Below are effective electron mass and band gap of 10 crystals of three elements. None of the values is measured. They were computed in VASP 6.6.1 with vdW-DF-cx. The structures were relaxed beforehand with r2SCAN. The formula determines the mean atomic mass. No calculation was involved.

```json
[
  {"crystal": "WTeO6 (P4mm)", "electron mass (mₑ)": 0.31, "band gap (eV)": 0.8, "mean atomic mass (u)": 50.9},
  {"crystal": "Y2CdS4 (spinel)", "electron mass (mₑ)": 0.22, "band gap (eV)": 1.1, "mean atomic mass (u)": 59.8},
  {"crystal": "AlGa5As6 (Cm)", "electron mass (mₑ)": 0.04, "band gap (eV)": 0.6, "mean atomic mass (u)": 68.8},
  {"crystal": "Zn4HgTe5 (I-4)", "electron mass (mₑ)": 0.05, "band gap (eV)": 0.7, "mean atomic mass (u)": 110.0},
  {"crystal": "MgZnF4 (I4_1md)", "electron mass (mₑ)": 0.50, "band gap (eV)": 4.8, "mean atomic mass (u)": 27.6},
  {"crystal": "Zn2TeSe (I-42d)", "electron mass (mₑ)": 0.08, "band gap (eV)": 1.1, "mean atomic mass (u)": 84.3},
  {"crystal": "Mg4HgTe5 (I-4)", "electron mass (mₑ)": 0.17, "band gap (eV)": 1.7, "mean atomic mass (u)": 93.6},
  {"crystal": "ZnBeS2 (I-42d)", "electron mass (mₑ)": 0.40, "band gap (eV)": 3.1, "mean atomic mass (u)": 34.6},
  {"crystal": "MgZn3F8 (Immm)", "electron mass (mₑ)": 0.47, "band gap (eV)": 4.1, "mean atomic mass (u)": 31.0},
  {"crystal": "Mg3ZnF8 (Immm)", "electron mass (mₑ)": 0.54, "band gap (eV)": 5.6, "mean atomic mass (u)": 24.2}
]
```

No crystal here exceeds Mg3ZnF8 in effective electron mass, at 0.54 mₑ. None falls below AlGa5As6, at 0.04 mₑ. The trend is negative. A larger effective electron mass usually comes with a lower mean atomic mass. Mg4HgTe5 and AlGa5As6 form an exception. Mg4HgTe5 has a larger effective electron mass (0.17 mₑ against 0.04 mₑ). Its mean atomic mass is higher all the same (93.6 u against 68.8 u). Of the crystals listed, 3 contain fluorine. On average, their effective electron mass is 0.50 mₑ. For the others it is 0.18 mₑ.